**Crystals of space group P-43m: transverse speed of sound and elastic constant C44**

The table below lists the transverse speed of sound and elastic constant C44 of 8 crystals of space group P-43m, calculated with SevenNet-0 in SevenNet.

| crystal | transverse speed of sound (km/s) | C44 (GPa) |
|---|---|---|
| Zn3CdO4 | 2.34 | 51 |
| Ga4As3P | 2.44 | 34 |
| GaIn3P4 | 2.48 | 30 |
| ZnCd3S4 | 1.98 | 26 |
| GaIn3As4 | 1.95 | 23 |
| GaIn3Sb4 | 1.53 | 15 |
| Ge3Sn5 | 1.48 | 12 |
| Hg4Se3S | 1.04 | 10 |

Where the transverse speed of sound is higher, the elastic constant C44 is usually higher too. An exception is GaIn3P4: its transverse speed of sound is higher than that of Zn3CdO4 (2.48 km/s against 2.34 km/s), yet its elastic constant C44 is lower (30 GPa against 51 GPa). GaIn3P4 has the highest transverse speed of sound, 2.48 km/s, and Hg4Se3S the lowest, 1.04 km/s. A series in which one element moves down its group shows the transverse speed of sound decreasing at every step: GaIn3P4 2.48 km/s, GaIn3As4 1.95 km/s, GaIn3Sb4 1.53 km/s.